Here are 9 point defects in crystals that contain lanthanum, each with its distance to the site's neighbours, density of states near the Fermi level and change in volume per atom as calculated by r2SCAN. The calculations were run in VASP 6.6.1.

| crystal | crystal structure | defect | mean distance to neighbours (Å) | DOS within 0.4 eV of the Fermi level (states/eV per atom) | change in volume (%) |
|---|---|---|---|---|---|
| La2CuO4 | Cmce | 12.5% N | 1.867 | 0.232 | -1.50 |
| La4Bi3 | I-43d | 16.7% Mg | 3.475 | 1.003 | 0.34 |
| LaInPt | P-62m | 16.7% Pb | 3.276 | 0.605 | 0.72 |
| LaB6 | Pm-3m | Nd-doped, cell of 28 atoms | 3.048 | 0.126 | -0.42 |
| LaY | P3m1 | 12.5% K | 3.773 | 1.486 | 2.08 |
| LaMg2 | cubic Laves | Cd-doped, cell of 24 atoms | 3.070 | 0.856 | -0.99 |
| LaRu2Si2 | I4/mmm | As-doped, cell of 25 atoms | 2.433 | 0.425 | 0.40 |
| LaNi2P2 | I4/mmm | 25% S | 2.465 | 0.644 | 4.96 |
| LaAl3Pd2 | P6/mmm | 16.7% In | 2.795 | 0.445 | 3.15 |

Of all the crystals in the table, LaY with 12.5% K has the largest distance to the site's neighbours, at 3.773 Å, and La2CuO4 with 12.5% N has the smallest, at 1.867 Å. As a rule of thumb, the density of states near the Fermi level follows the distance to the site's neighbours here. A crystal whose distance to the site's neighbours is larger mostly has a density of states near the Fermi level that is higher. Compare Nd-doped LaB6 and As-doped LaRu2Si2: the distance to the site's neighbours is larger for Nd-doped LaB6 (3.048 Å, against 2.433 Å), while the density of states near the Fermi level is lower (0.126 states/eV per atom, against 0.425 states/eV per atom).